Using the unnamed code at the r2SCAN level, the gap between filled and empty levels, maximum shift of a host atom and outward shift of the neighbours were obtained for 17 point defects in crystals that contain aluminium. They are listed below.

| crystal | crystal structure | defect | gap between filled and empty levels (eV) | max. shift of a host atom (Å) | mean outward shift of neighbours (Å) |
|---|---|---|---|---|---|
| AlIn5Sb2P4 | P3m1 | P vacancy (site 1 of 4), cell of 35 atoms | 0.000 | 1.53 | -0.426 |
| Ti2AlCuO6 | R3 | O vacancy (site 1 of 2), cell of 39 atoms | 1.027 | 0.84 | -0.180 |
| YAlO3 | R32 | Y vacancy, cell of 39 atoms | 0.584 | 0.75 | 0.189 |
| Sc2AlGaO6 | Cm | Sc vacancy (6-fold site), cell of 29 atoms | 0.628 | 0.41 | 0.193 |
| Ti2AlNi2P | R3m | Ti vacancy (10-fold site), cell of 23 atoms | 0.000 | 0.33 | -0.030 |
| AlGa4In3P8 | Pm | In vacancy (site 1 of 3), cell of 31 atoms | 0.000 | 0.30 | -0.090 |
| AlIn3N4 | P3m1 | In vacancy (site 3 of 3), cell of 31 atoms | 0.417 | 0.30 | 0.172 |
| Al3Ga4Sb7 | R3m | Sb-on-Ga antisite (site 4 of 4), cell of 42 atoms | 0.000 | 0.29 | 0.270 |
| Al2In2BiP3 | Pm | Bi-on-In antisite (next to 1 Bi and 3 P), cell of 32 atoms | 0.503 | 0.25 | 0.191 |
| Al5In3N8 | Pm | N vacancy (site 2 of 8), cell of 31 atoms | 0.000 | 0.24 | -0.055 |
| Al3In3Sb5As | Pmm2 | Sb-on-In antisite (site 3 of 3), cell of 24 atoms | 0.058 | 0.18 | 0.140 |
| Al6Sb3AsP2 | Pmm2 | Al vacancy (site 1 of 6), cell of 23 atoms | 0.000 | 0.12 | 0.075 |
| ScAlN2 | P4/mmm | N vacancy (next to 2 Al and 4 Sc), cell of 31 atoms | 0.000 | 0.12 | 0.056 |
| Sc3AlGaN5 | Cm | N vacancy (next to 1 Al and 5 Sc), cell of 29 atoms | 0.000 | 0.10 | 0.067 |
| AlGaIn2N4 | I-4 | Al-on-Ga antisite, cell of 32 atoms | 1.427 | 0.05 | -0.051 |
| Ga3AlN4 | C2/m | Ga-on-Al antisite, cell of 32 atoms | 1.701 | 0.04 | 0.036 |
| ZnAlGaSe4 | I-4 | Ga-on-Al antisite, cell of 35 atoms | 2.421 | 0.03 | 0.020 |

No clear link between the maximum shift of a host atom and the gap between filled and empty levels can be seen here. The largest maximum shift of a host atom belongs to the P vacancy in AlIn5Sb2P4 (1.53 Å) and the smallest to the Ga-on-Al antisite in ZnAlGaSe4 (0.03 Å). The 3 crystals that contain oxygen have a mean maximum shift of a host atom of 0.67 Å. The others average 0.28 Å.